Calculated values, r2SCAN in VASP 6.6.1: maximum gap near the Fermi level and substitution energy for 7 point defects in crystals that contain arsenic, one row per crystal.

| crystal | crystal structure | defect | max. gap near the Fermi level (eV) | substitution energy (eV) |
|---|---|---|---|---|
| AlAs | zinc blende | Ge-doped, cell of 54 atoms | 1.580 | 2.3 |
| Al5In2As4P3 | R3m | Sb-doped, cell of 42 atoms | 1.565 | 0.8 |
| GaAlAs2 | P3m1 | Si-doped, cell of 36 atoms | 1.100 | 2.2 |
| BeCdGe2As4 | I-4 | Al-doped, cell of 40 atoms | 0.636 | −0.2 |
| Zn2GeSnAs4 | I-4 | Pb-doped, cell of 40 atoms | 0.365 | 0.6 |
| GaAs | zinc blende | P-doped, cell of 32 atoms | 0.270 | 2.9 |
| ZnSnAs2 | I-42d | Si-doped, cell of 32 atoms | 0.255 | 1.5 |

P-doped GaAs has the highest substitution energy in the table (2.9 eV), and Al-doped BeCdGe2As4 has the lowest substitution energy (−0.2 eV). I checked whether the substitution energy tracks the maximum gap near the Fermi level, and in this set it does not in any clear way. Ge-doped AlAs and Sb-doped Al5In2As4P3 have nearly the same maximum gap near the Fermi level (1.580 eV and 1.565 eV), but clearly different substitution energies (2.3 eV and 0.8 eV). I treat the defects as neutral and take the pure elements as the reservoir for added or removed atoms.